# Density and mean nearest-neighbour distance of crystals that contain niobium

I calculated the density and mean nearest-neighbour distance of 11 crystals that contain niobium with PBEsol. The program used was ABINIT. The results are collected in the table. The mean atomic mass is not a calculated result. It follows directly from the chemical formula.

| crystal | mean atomic mass (u) | density (g/cm³) | mean nearest-neighbour distance (Å) |
|---|---|---|---|
| NbAlWC (P-3m1) | 79 | 9.58 | 2.295 |
| Nb2CN (P3m1) | 53 | 6.58 | 2.019 |
| NbRuSb (half-Heusler) | 105 | 9.12 | 2.653 |
| ZrNbN2 (P-6m2) | 53 | 7.96 | 2.216 |
| TaNbP2 (Pc) | 84 | 8.98 | 2.514 |
| Nb3Sb (Pm-3n) | 100 | 9.25 | 2.697 |
| AgNbO3 (cubic perovskite) | 50 | 6.71 | 2.138 |
| Nb3W5 (Im-3m) | 150 | 15.27 | 2.766 |
| NbSF2 (P4/mmm) | 41 | 3.52 | 2.105 |
| K2TaNbO6 (P4/mmm) | 45 | 5.90 | 2.154 |
| Ta3Nb2C5 (R-3m) | 79 | 11.93 | 2.219 |

- The columns for mean atomic mass and mean nearest-neighbour distance show a trend. The mean nearest-neighbour distance mostly increases as the mean atomic mass increases.
- One exception can be seen when Nb2CN is compared with K2TaNbO6. Nb2CN has the higher mean atomic mass, 53 u against 45 u. But its mean nearest-neighbour distance is smaller, 2.019 Å against 2.154 Å.
- The mean nearest-neighbour distance ranges from 2.019 Å for Nb2CN to 2.766 Å for Nb3W5.